Below are the effective hole mass, effective electron mass and band gap for 11 crystals of four elements, calculated with WC as implemented in Quantum ESPRESSO 7.5. These calculations start from structures that had already been relaxed with PBEsol. The mean atomic mass given in the table is derived from the formula alone.

| crystal | hole mass (mₑ) | electron mass (mₑ) | mean atomic mass (u) | band gap (eV) |
|---|---|---|---|---|
| Y2SiGeO7 (Cm) | 2.866 | 0.473 | 36 | 4.469 |
| Rb2BrClO6 (Cm) | 2.288 | 0.834 | 38 | 3.876 |
| K4HgAsP (R3m) | 2.038 | 0.273 | 66 | 0.863 |
| ZrHf2TiO8 (I-4) | 1.565 | 2.916 | 52 | 3.434 |
| WMoPb2O8 (I-4) | 1.367 | 1.080 | 69 | 2.728 |
| Sr2SiCN4 (C2/m) | 1.221 | 0.570 | 34 | 1.464 |
| ScAlIn2N4 (Pm) | 0.468 | 0.216 | 45 | 1.180 |
| NaGa2AgSe4 (I-4) | 0.304 | 0.114 | 73 | 0.856 |
| K2Ag2TeSe (P4mm) | 0.281 | 0.120 | 83 | 0.522 |
| Zn4TeSe2S (Pm) | 0.259 | 0.113 | 72 | 0.726 |
| AlGa2As2P (I-4m2) | 0.167 | 0.078 | 58 | 1.214 |

- Crystals with a larger effective electron mass tend to have a larger effective hole mass as well, though the trend is not strict.
- This does not hold for ZrHf2TiO8 and Y2SiGeO7: the effective electron mass of ZrHf2TiO8 is larger (2.916 mₑ compared with 0.473 mₑ), but its effective hole mass is smaller, 1.565 mₑ against 2.866 mₑ.
- For the 4 crystals that contain oxygen, the mean effective electron mass is 1.326 mₑ. The rest of the table averages 0.212 mₑ.
- Looking at the effective electron mass, the extremes are ZrHf2TiO8 at 2.916 mₑ and AlGa2As2P at 0.078 mₑ.

One thing to bear in mind is that WC usually gives band gaps that are smaller than measured.